Values of bulk modulus, linear thermal expansion coefficient at 300 K and Drude plasma energy across crystals of space group Cmcm

The table below lists the bulk modulus, linear thermal expansion coefficient at 300 K and Drude plasma energy of 10 crystals of space group Cmcm, all calculated with PBEsol in VASP.

```
crystal  bulk modulus (GPa)  linear thermal expansion at 300 K (×10⁻⁶/K)  Drude plasma energy (eV)
LaPt                   95.4                                         10.9                      5.33
NbB                   278.8                                          4.7                      4.92
LaPd                   75.2                                         11.9                      4.82
HfPt                  195.5                                          7.4                      4.00
ZrPt                  182.1                                          7.4                      3.78
TiAl2                 109.6                                         10.7                      3.61
TiSi2                 141.0                                          8.8                      3.37
CaSi                   56.9                                         12.8                      3.02
SrSi                   47.2                                         13.3                      2.55
BaSi                   36.2                                         11.8                      2.06
```

The highest bulk modulus belongs to NbB, with 278.8 GPa, and the lowest bulk modulus to BaSi, with 36.2 GPa. If you sort by linear thermal expansion coefficient at 300 K, you will see the bulk modulus fall as the linear thermal expansion coefficient at 300 K rises for most of the crystals, though not for every one.

An exception to watch for is CaSi. Its linear thermal expansion coefficient at 300 K of 12.8 ×10⁻⁶/K is above the 11.8 ×10⁻⁶/K of BaSi, and still its bulk modulus (56.9 GPa) is higher than that of BaSi (36.2 GPa). Each step down the group in CaSi 56.9 GPa, SrSi 47.2 GPa, BaSi 36.2 GPa brings a lower value of the bulk modulus.